Computed minimum direct gap, volume per atom and density across crystals of space group P3m1

Below are 13 crystals of space group P3m1 with their minimum direct gap, volume per atom and density. All values were calculated with r2SCAN using GPAW.

| crystal | minimum direct gap (eV) | volume per atom (Å³) | density (g/cm³) |
|---|---|---|---|
| MgZnPI | 1.3 | 28.58 | 3.60 |
| ZnHgTeS | 0.2 | 27.01 | 6.54 |
| AlIn2As3 | 0.7 | 26.48 | 5.03 |
| GaIn2As2P | 0.3 | 25.66 | 5.18 |
| MgZnSe2 | 2.2 | 24.49 | 4.20 |
| MgZnCd4S6 | 1.9 | 23.88 | 4.24 |
| AlGa5As6 | 1.1 | 22.90 | 4.99 |
| Ga6As5P | 1.1 | 22.48 | 5.07 |
| Al2GaP3 | 2.5 | 20.58 | 2.91 |
| LiScS2 | 2.9 | 19.64 | 2.45 |
| B3AsP2 | 2.9 | 12.34 | 3.80 |
| KLaMgH6 | 3.4 | 11.71 | 3.28 |
| GaAlN2 | 3.4 | 11.09 | 4.67 |

On the whole, the volume per atom falls as the minimum direct gap rises. For MgZnPI and GaIn2As2P the order is different: MgZnPI has the larger minimum direct gap (1.3 eV versus 0.3 eV), while its volume per atom (28.58 Å³) is larger than that of GaIn2As2P (25.66 Å³). Similarly, MgZnSe2 has a larger minimum direct gap than Ga6As5P, at 2.2 eV compared with 1.1 eV, while its volume per atom is larger, at 24.49 Å³ compared with 22.48 Å³. The volume per atom of MgZnPI is the largest in the table, at 28.58 Å³, and that of GaAlN2 the smallest, at 11.09 Å³.

Such calculations cannot confirm that all of these crystals can be made. Some have so far existed only on paper.